## Results for nitrogen interstitials: maximum gap near the Fermi level, defect formation energy and maximum atomic spin moment

This table holds calculated maximum gap near the Fermi level, defect formation energy and maximum atomic spin moment for 9 nitrogen interstitials. The calculations were done in GPAW 26.7.0 at the PBEsol level.

```
crystal	crystal structure	defect	max. gap near the Fermi level (eV)	defect formation energy (eV)	max. spin moment of an atom (μB)
BN	wurtzite	N interstitial, cell of 37 atoms	3.13	11.4	0.21
AlN	wurtzite	N interstitial, −0.5% biaxial strain in the (0001) plane, cell of 37 atoms	2.11	4.9	0.22
Si3N4	I-43d	N interstitial, cell of 29 atoms	2.04	6.7	0.18
HfSi5N8	I-4	N interstitial, cell of 29 atoms	1.81	2.6	0.14
Ge3N4	P6_3/m	N interstitial, cell of 43 atoms	0.71	4.4	0.29
Y3Al2InN6	P31m	N interstitial, cell of 37 atoms	0.56	1.4	0.17
Ca6MnN5	P6_3/mcm	N interstitial, cell of 25 atoms	0.47	-0.4	1.50
InAlN2	P3m1	N interstitial, cell of 37 atoms	0.43	3.0	0.15
MgGeN2	R3m	N interstitial, cell of 29 atoms	0.34	2.9	0.14
```

Crystals with a larger maximum gap near the Fermi level mostly have a higher defect formation energy as well. The tendency does not hold for the N interstitial in HfSi5N8 and the N interstitial in InAlN2. With 1.81 eV against 0.43 eV, the N interstitial in HfSi5N8 has the larger maximum gap near the Fermi level, but with 2.6 eV against 3.0 eV, its defect formation energy is lower. Another such case is the N interstitial in Y3Al2InN6 compared with the N interstitial in MgGeN2. The maximum gap near the Fermi level of the N interstitial in Y3Al2InN6, 0.56 eV, is larger than the 0.34 eV found for the N interstitial in MgGeN2, yet the defect formation energy of the N interstitial in Y3Al2InN6 (1.4 eV) is lower than that of the N interstitial in MgGeN2 (2.9 eV). The defect formation energy ranges from −0.4 eV for the N interstitial in Ca6MnN5 to 11.4 eV for the N interstitial in BN.